We compute the band gap, volume per atom and bulk modulus of 6 crystals of space group Fm-3m with optB88-vdW, using SIESTA 5.4.2, and collect the results in the table below. We derive the mean atomic mass from each formula, independently of the calculations.

| crystal | band gap (eV) | mean atomic mass (u) | volume per atom (Å³) | bulk modulus (GPa) |
|---|---|---|---|---|
| NbAlPb2O6 | 2.6 | 63.0 | 12.41 | 172 |
| Ba2ZrPbO6 | 1.7 | 66.9 | 15.75 | 133 |
| Ba2TiPbO6 | 1.0 | 62.6 | 14.69 | 131 |
| LiScAl6 | 0.0 | 26.7 | 17.30 | 68 |
| SrYPb6 | 0.0 | 177.5 | 30.82 | 42 |
| Cs2AgBiBr6 | 1.3 | 106.2 | 37.09 | 25 |

A larger volume per atom mostly goes with a lower bulk modulus in this set. Ba2ZrPbO6 and Ba2TiPbO6 illustrate a departure: the volume per atom is 15.75 Å³ for Ba2ZrPbO6 and 14.69 Å³ for Ba2TiPbO6, but the bulk modulus of Ba2ZrPbO6 (133 GPa) is higher than that of Ba2TiPbO6 (131 GPa). We split the table into the 3 crystals that contain oxygen and the others. Their mean volume per atom is 14.28 Å³ and 28.40 Å³, respectively. Cs2AgBiBr6 has the largest volume per atom in the table (37.09 Å³), and NbAlPb2O6 has the smallest volume per atom (12.41 Å³).